The table lists the formation energy, volume per atom and band gap of 8 crystals that contain magnesium, which we calculate with PBE in VASP.

\begin{tabular}{lrrrr}
\hline
crystal & structure & formation energy (eV/atom) & volume per atom (Å³) & band gap (eV) \\
\hline
CaMg2 & P6\_3/mmc & -0.112 & 28.243 & 0.000 \\
Mg14ZnIn & Amm2 & -0.019 & 22.296 & 0.000 \\
LiMg2 & R32 & -0.030 & 21.659 & 0.000 \\
Lu4MgZnPd2 & R-3m & -0.547 & 21.589 & 0.000 \\
Ca2MgPdPt & Imm2 & -0.772 & 22.759 & 0.000 \\
Mg2InTlH6 & P4/mmm & 0.097 & 12.971 & 0.230 \\
Mg3Zn2Cd3O8 & Pmm2 & -1.673 & 11.348 & 0.827 \\
Mg2Al3InS8 & R-3m & -1.076 & 20.087 & 1.806 \\
\hline
\end{tabular}

Of all entries, CaMg2 has the largest volume per atom, at 28.243 Å³, and Mg3Zn2Cd3O8 has the smallest, at 11.348 Å³. Where the volume per atom is larger, the band gap is usually smaller. One exception involves Mg2Al3InS8 and Mg2InTlH6. The volume per atom of Mg2Al3InS8 is larger (20.087 Å³ against 12.971 Å³), but its band gap is larger (1.806 eV against 0.230 eV).